### Crystals that contain gallium: volume per atom and maximum atomic spin moment

This table reports calculated volume per atom and maximum atomic spin moment for 15 crystals that contain gallium. The calculations were made with PBE+U in VASP 6.6.1.

```
crystal                 volume per atom (Å³)  max. spin moment of an atom (μB)
Gd3GaNi2Pd6 (P6_3/mmc)                  17.9                              6.95
Eu2CrGa8 (P4/mmm)                       20.7                              6.67
LiMnGaF6 (P321)                         11.9                              4.69
Ca2VGaO6 (Fm-3m)                        11.3                              0.00
Eu10AlGa3Ru6 (R3)                       25.4                              6.78
Eu4YGa15 (R-3m)                         21.5                              6.69
MgGaFeO4 (Ccc2)                         13.5                              4.26
Li2GaNiF7 (Ima2)                        12.1                              1.84
K2GaFeF7 (Imma)                         15.2                              3.79
K2GaCoF7 (Imma)                         14.9                              2.81
Li2GaNi3O6 (C2)                          9.1                              1.75
Ga2InCo3O9 (Cmcm)                       10.9                              2.96
MnAl3GaO7 (Cmme)                        12.4                              4.72
AlGaFe4O8 (F-43m)                       10.6                              4.14
YGa4Fe3O12 (C2)                         12.5                              4.33
```

Where one crystal has a larger volume per atom than another, its maximum atomic spin moment is in most cases larger too. The tendency does not hold for K2GaCoF7 and LiMnGaF6. The volume per atom is 14.9 Å³ for K2GaCoF7 and 11.9 Å³ for LiMnGaF6, so it is larger for K2GaCoF7, whereas the maximum atomic spin moment of K2GaCoF7 (2.81 μB) is smaller than that of LiMnGaF6 (4.69 μB). Of the crystals in the table, 3 contain europium. Their mean maximum atomic spin moment is 6.71 μB, compared with 3.52 μB for the remaining ones.